Table of mean nearest-neighbour distance, density and Fermi velocity for crystals of two elements

The table holds calculated mean nearest-neighbour distance, density and Fermi velocity. It covers 11 crystals of two elements. The method is PBEsol, and the program is VASP.

| crystal | structure | mean nearest-neighbour distance (Å) | density (g/cm³) | mean Fermi velocity (×10⁵ m/s) |
|---|---|---|---|---|
| Ti3Ag | Cu3Au type | 2.8512 | 6.37 | 1.5 |
| Cu3Ir | I4/mmm | 2.5737 | 13.06 | 2.4 |
| MgCo | WC type | 2.6479 | 4.98 | 2.4 |
| Fe3Ni | I4/mmm | 2.4326 | 9.11 | 2.6 |
| GaPd3 | Cu3Au type | 2.7285 | 11.24 | 3.3 |
| Cu2Ru | Immm | 2.4753 | 10.35 | 3.7 |
| SrSi | Cmcm | 2.8452 | 3.58 | 3.8 |
| Nb2Mo | P-3m1 | 2.7634 | 9.38 | 5.6 |
| PtB | Cmcm | 2.0000 | 16.09 | 6.0 |
| Al3Ru | R-3m | 2.6069 | 5.01 | 7.4 |
| PtBi2 | CdI2 type | 2.7598 | 12.84 | 8.7 |

The Fermi velocity ranges from 1.5 ×10⁵ m/s for Ti3Ag to 8.7 ×10⁵ m/s for PtBi2. Knowing the Fermi velocity of a crystal here says little about its density.